### Density of states near the Fermi level, volume per atom and density of crystals of three elements

The workflow computed density of states near the Fermi level, volume per atom and density for 16 crystals of three elements. It used HSEsol as the method and the unnamed code as the program. The results are collected in the following table. The mean atomic mass is not a calculated result. It follows directly from the chemical formula.

| crystal | structure | DOS within 0.2 eV of the Fermi level (states/eV per atom) | volume per atom (Å³) | mean atomic mass (u) | density (g/cm³) |
|---|---|---|---|---|---|
| Fe2PdPt5 | I4/mmm | 0.393 | 14.3 | 149.2 | 17.31 |
| MnFe2Pt5 | I4/mmm | 0.364 | 14.4 | 142.8 | 16.42 |
| W6Si2Ge | P-62m | 0.354 | 14.5 | 136.9 | 15.66 |
| BaNiIr2 | R3m | 0.565 | 21.7 | 145.1 | 11.10 |
| CuPd2Sn | P4/mmm | 0.312 | 14.9 | 98.8 | 10.98 |
| InAuSn | half-Heusler | 0.278 | 23.6 | 143.5 | 10.10 |
| In2Ni6C | Fm-3m | 0.445 | 11.4 | 66.0 | 9.57 |
| Fe2CoSn | F-43m | 0.721 | 13.4 | 72.3 | 8.98 |
| GaMo2C | P6_3/mmc | 0.444 | 12.8 | 68.4 | 8.87 |
| VMoN | Imma | 0.277 | 10.7 | 53.6 | 8.33 |
| NiPdSi2 | Pmm2 | 0.210 | 12.4 | 55.3 | 7.39 |
| Nb2AlN | P6_3/mmc | 0.197 | 13.5 | 56.7 | 6.96 |
| V2GaC | P6_3/mmc | 0.406 | 11.3 | 45.9 | 6.73 |
| LiInSn | half-Heusler | 0.376 | 21.9 | 80.2 | 6.07 |
| Zr2AlSi2 | Immm | 0.351 | 16.8 | 53.1 | 5.26 |
| Ti4CN2 | I-4m2 | 0.498 | 10.6 | 33.1 | 5.18 |

In this table, a higher mean atomic mass tends to go with a higher density. The tendency has exceptions. Compare LiInSn with VMoN. The mean atomic mass is 80.2 u for LiInSn and 53.6 u for VMoN, so it is higher for LiInSn. The density is 6.07 g/cm³ for LiInSn and 8.33 g/cm³ for VMoN, which is lower for LiInSn. LiInSn has the heavier atoms of the two, yet it is less dense than VMoN. The reason is that its atoms take up more room. Its volume per atom is 21.9 Å³, against 10.7 Å³ for VMoN. For MnFe2Pt5 the mean atomic mass is 142.8 u, and for BaNiIr2 it is 145.1 u. These are close. The density is 16.42 g/cm³ and 11.10 g/cm³, which is a clear difference.